Here we compare surface energy and mean nearest-neighbour distance for 8 films that contain antimony. The values come from calculations with MACE-MPA-0, run in MACE.

```json
[
  {"crystal": "HgGeSb2(11-20)", "crystal structure": "R3m", "film": "6.7 Å", "surface energy (J/m²)": 0.193, "mean nearest-neighbour distance (Å)": 2.6813},
  {"crystal": "InSb(10-10)", "crystal structure": "wurtzite", "film": "4.0 Å", "surface energy (J/m²)": 0.327, "mean nearest-neighbour distance (Å)": 2.8580},
  {"crystal": "KMgSb(10-10)", "crystal structure": "P6_3mc", "film": "8.3 Å", "surface energy (J/m²)": 0.342, "mean nearest-neighbour distance (Å)": 3.0144},
  {"crystal": "GaInSbAs(11-20)", "crystal structure": "P3m1", "film": "8.7 Å", "surface energy (J/m²)": 0.398, "mean nearest-neighbour distance (Å)": 2.5602},
  {"crystal": "CrSb2(101)", "crystal structure": "I4/mcm", "film": "8.6 Å", "surface energy (J/m²)": 0.461, "mean nearest-neighbour distance (Å)": 2.7513},
  {"crystal": "Al4GaSb5(100)", "crystal structure": "Imm2", "film": "8.7 Å", "surface energy (J/m²)": 0.502, "mean nearest-neighbour distance (Å)": 2.6647},
  {"crystal": "AlBSbAs(11-20)", "crystal structure": "R3m", "film": "7.7 Å", "surface energy (J/m²)": 0.554, "mean nearest-neighbour distance (Å)": 2.1935},
  {"crystal": "AlIn4SbP4(100)", "crystal structure": "I-4", "film": "18.7 Å", "surface energy (J/m²)": 0.724, "mean nearest-neighbour distance (Å)": 2.5150}
]
```

Mean nearest-neighbour distance and surface energy tend to move in opposite directions. Where the mean nearest-neighbour distance is larger, the surface energy is mostly lower. Take KMgSb(10-10) and HgGeSb2(11-20). KMgSb(10-10) has the larger mean nearest-neighbour distance, 3.0144 Å against 2.6813 Å. But its surface energy is higher, 0.342 J/m² against 0.193 J/m². Compare HgGeSb2(11-20) with Al4GaSb5(100). Their mean nearest-neighbour distance values, 2.6813 Å and 2.6647 Å, nearly match. Their surface energy values, 0.193 J/m² and 0.502 J/m², clearly do not. Compare the two ends. KMgSb(10-10) shows the largest mean nearest-neighbour distance, 3.0144 Å. AlBSbAs(11-20) shows the smallest mean nearest-neighbour distance, 2.1935 Å.